### Table of minimum direct gap, electron affinity and ionisation energy for films with (100) faces

Here we give the minimum direct gap, electron affinity and ionisation energy of 12 films with (100) faces. The values come from rSCAN calculations in VASP. We did not relax the structures again. They had been relaxed with PBE before.

| crystal | crystal structure | film | minimum direct gap (eV) | electron affinity (eV) | ionisation energy (eV) |
|---|---|---|---|---|---|
| Na5SrCaP3(100) | I-4m2 | 9.9 Å | 0.46 | 2.233 | 2.5 |
| RuTeSe(100) | Pmn2_1 | 9.9 Å | 0.25 | 4.931 | 5.1 |
| Si2SnC3(100) | Imm2 | 9.7 Å | 0.83 | 4.847 | 5.3 |
| Al3SbAs2(100) | I-4m2 | 4.2 Å | 1.80 | 3.723 | 5.4 |
| MgHg2Te2Se(100) | I-4m2 | 9.2 Å | 1.10 | 4.514 | 5.6 |
| Al2InAs2P(100) | Imm2 | 8.2 Å | 1.93 | 4.110 | 5.6 |
| ZrO2(100) | I4_1/amd | 10.1 Å | 4.42 | 2.679 | 6.8 |
| ZrTiO4(100) | – | 8 Å, O at the surface | 3.55 | 3.916 | 7.2 |
| HfTiO4(100) | I-4m2 | 7.8 Å | 3.62 | 3.934 | 7.2 |
| Zr2Ti2SeO7(100) | – | 8 Å, Se at the surface | 2.77 | 4.601 | 7.4 |
| SiGeO4(100) | Cmmm | 9.2 Å | 2.93 | 5.332 | 8.3 |
| SnSiO4(100) | P2_1 | 9.3 Å | 3.00 | 5.600 | 8.6 |

The minimum direct gap is largest for ZrO2(100) (4.42 eV) and smallest for RuTeSe(100) (0.25 eV). The ionisation energy and the minimum direct gap tend to rise together. A higher ionisation energy usually comes with a larger minimum direct gap. Among the departures from this tendency is SiGeO4(100). Its ionisation energy of 8.3 eV exceeds the 6.8 eV of ZrO2(100), whereas its minimum direct gap (2.93 eV) is smaller than the 4.42 eV found for ZrO2(100). Compare SnSiO4(100) with HfTiO4(100) as well. Their ionisation energies are 8.6 eV and 7.2 eV, so the ionisation energy of SnSiO4(100) is higher. Their minimum direct gaps are 3.00 eV and 3.62 eV. The minimum direct gap of SnSiO4(100) is thus smaller, which again goes against the trend. The minimum direct gap averages 3.38 eV over the 6 crystals that contain oxygen. Over the other crystals it averages 1.06 eV.